Band gap, lattice parameter c and density for a set of crystals of space group Cc that contain tellurium

Calculated band gap, lattice parameter c and density are given for 9 crystals of space group Cc that contain tellurium. The calculations used r2SCAN and were run in VASP.

```
crystal	band gap (eV)	c (Å)	density (g/cm³)
Cu2HgSiTe3Se	0.0	8.58	6.3
Cu2SnTe3	0.0	7.52	6.1
InCuTeS	0.5	7.20	5.5
Zn2Cd2SnTe5	1.4	7.60	5.5
Ga2Te3	1.0	7.26	5.4
SiGeSnTe6	0.5	7.28	5.3
Ga2Te2Se	1.6	7.19	5.2
Ga2TeSeS	2.2	7.21	4.6
Li2SnTe3	1.3	7.72	4.4
```

The density and the band gap broadly move in opposite directions: a higher density usually comes with a smaller band gap. The tendency does not hold for Zn2Cd2SnTe5 compared with SiGeSnTe6. With a higher density (5.5 g/cm³, against 5.3 g/cm³ for SiGeSnTe6), Zn2Cd2SnTe5 has a larger band gap, 1.4 eV against 0.5 eV.

In this table the density is highest for Cu2HgSiTe3Se and lowest for Li2SnTe3, with values of 6.3 g/cm³ and 4.4 g/cm³. A mean density of 6.0 g/cm³ is found for the 3 crystals that contain copper, and one of 5.1 g/cm³ for the rest.